Results for indium-doped crystals: substitution energy, distance to the site's neighbours and change in volume per atom

We calculated the substitution energy, distance to the site's neighbours and change in volume per atom of 9 indium-doped crystals with PET-OMAD-S in UPET 0.3.1 and give the results in the table.

```
crystal,crystal structure,defect,substitution energy (eV),mean distance to neighbours (Å),change in volume (%)
AlCoO3,R-3,"In-doped, cell of 40 atoms",4.8,2.1130,2.86
BeAg2SiS4,I-4,"In-doped, cell of 40 atoms",1.0,2.4354,2.13
Ba3Al3Ga2,P6_3/mmc,"In-doped, cell of 32 atoms",0.1,2.8546,1.19
Ti3Pd5,P4/mmm,"In-doped, cell of 32 atoms",0.4,2.7876,1.18
SiSn,R3m,"In-doped, cell of 30 atoms",0.3,2.7429,1.61
La3Si2,P4/mbm,"In-doped, cell of 30 atoms",0.6,2.6407,1.62
MgSnAsP,I2_12_12_1,"In-doped, cell of 32 atoms",0.3,2.5768,0.04
AlCo2Si2,P-3m1,"In-doped, cell of 45 atoms",2.1,2.4615,1.54
PdPtSi2,P2_1/m,"In-doped, −3% biaxial strain in the (010) plane, cell of 32 atoms",0.7,2.7082,1.37
```

As a tendency, the crystals with the larger distances to the site's neighbours are those with the lower substitution energies, with some exceptions. Compare In-doped PdPtSi2 and In-doped MgSnAsP: the distance to the site's neighbours is 2.7082 Å for In-doped PdPtSi2 and 2.5768 Å for In-doped MgSnAsP, while the substitution energy is 0.7 eV and 0.3 eV. So here the larger distance to the site's neighbours goes with the higher substitution energy. The energies listed are for neutral defects, where atoms are exchanged with the pure elements.